For 7 crystals of space group I4mm we have calculated the formation energy and lattice parameter a with PW91, using VASP 6.6.1, and the results are collected in the following table. The mean atomic mass needs no calculation of this kind, since the formula determines it.

```
crystal	formation energy (eV/atom)	a (Å)	mean atomic mass (u)
YZnPt	-0.7966	3.611	116.46
Ti2VSi5Ge	-0.2888	3.219	39.97
YZnAu	-0.5694	3.683	117.09
VMo2Si5Ge	-0.3629	3.219	50.66
InNiSi	0.0429	2.972	67.20
VW2Si5Ge	-0.2662	3.228	70.19
Nb2VSi5Ge	-0.3395	3.268	49.98
```

The lattice parameter a spans a range from 2.972 Å for InNiSi up to 3.683 Å for YZnAu. On the whole, the formation energy is lower where the lattice parameter a is larger. This is a tendency, not a strict law. The tendency does not hold for VW2Si5Ge and VMo2Si5Ge. Here the crystal with the larger lattice parameter a, VW2Si5Ge (3.228 Å against 3.219 Å), has the higher formation energy: -0.2662 eV/atom against -0.3629 eV/atom.